## Table of minimum direct gap and effective electron mass for crystals that contain hafnium

This table contains calculated values of the minimum direct gap and effective electron mass for 13 crystals that contain hafnium. The calculations were made with PBE in CP2K. Structures relaxed beforehand with r2SCAN were used. The mean atomic mass is not a calculated result but follows from the formula.

| crystal | structure | minimum direct gap (eV) | mean atomic mass (u) | electron mass (mₑ) |
|---|---|---|---|---|
| NaLaHf2O6 | I-42m | 4.119 | 61 | 0.950 |
| HfSi2O6 | C222 | 5.387 | 37 | 0.584 |
| HfZn4SiO8 | I-4 | 2.584 | 43 | 0.344 |
| ZrHfSi2O8 | P2 | 4.011 | 38 | 1.602 |
| BaSrHfPbO6 | F-43m | 2.475 | 71 | 0.328 |
| Hf3TiO8 | I-42m | 3.547 | 59 | 2.974 |
| Mg2HfGeO6 | Cc | 3.348 | 40 | 0.415 |
| Zr2HfPb3S9 | Cmmm | 0.941 | 85 | 0.302 |
| ZrHfSi2Se8 | C222 | 0.519 | 80 | 0.526 |
| BaCaHf2O6 | P4/mmm | 3.717 | 63 | 0.476 |
| BaSrZrHfO6 | F-43m | 3.413 | 59 | 0.474 |
| ZrHfPb2O6 | Fm-3m | 2.410 | 78 | 0.260 |
| Ca2ZrHfO6 | Fm-3m | 3.499 | 45 | 0.506 |

A minimum direct gap of 5.387 eV is calculated for HfSi2O6, the largest value in the table. The smallest, 0.519 eV, belongs to ZrHfSi2Se8. A tendency is seen for the effective electron mass to be larger in crystals whose minimum direct gap is larger. HfZn4SiO8 does not follow this tendency. Compared with ZrHfSi2Se8, it has the larger minimum direct gap (2.584 eV against 0.519 eV), but the smaller effective electron mass (0.344 mₑ against 0.526 mₑ). The tendency is likewise not followed by HfSi2O6 when compared with Hf3TiO8. With 5.387 eV against 3.547 eV, the minimum direct gap of HfSi2O6 is larger, while its effective electron mass of 0.584 mₑ is smaller than the effective electron mass of 2.974 mₑ found for Hf3TiO8. A mean minimum direct gap of 1.942 eV is found for the 3 crystals that contain lead, compared with 3.414 eV for the rest.